The 7 crystals that contain oxygen below are listed with their minimum direct gap and effective electron mass, computed by r2SCAN+D3(BJ) in the unnamed plane-wave code. The geometries were taken from a prior relaxation with PBE. Unlike the other columns, the mean atomic mass requires no calculation beyond the formula.

| crystal | structure | minimum direct gap (eV) | mean atomic mass (u) | electron mass (mₑ) |
|---|---|---|---|---|
| MgZn7O8 | Pm | 1.4 | 38.1 | 0.2 |
| Mg3Zn4CdO8 | Pm | 1.7 | 35.9 | 0.3 |
| Na2Nb2S3O3 | R3 | 1.5 | 37.6 | 1.0 |
| Na2Nb2Se3O3 | R3 | 1.0 | 51.7 | 1.0 |
| Ta2NbBiO10 | Amm2 | 1.6 | 58.8 | 1.1 |
| Ta2NbAsO10 | Amm2 | 3.7 | 49.3 | 1.8 |
| Ta2NbPO10 | Amm2 | 3.7 | 46.1 | 2.1 |

Of the crystals listed, Ta2NbPO10 has the largest effective electron mass (2.1 mₑ) and MgZn7O8 the smallest (0.2 mₑ). A larger minimum direct gap mostly goes with a larger effective electron mass in these crystals. An exception is Mg3Zn4CdO8: its minimum direct gap is larger than that of Na2Nb2S3O3 (1.7 eV against 1.5 eV), yet its effective electron mass is smaller (0.3 mₑ against 1.0 mₑ). The 3 crystals that contain tantalum have a mean effective electron mass of 1.7 mₑ, the remaining ones 0.6 mₑ.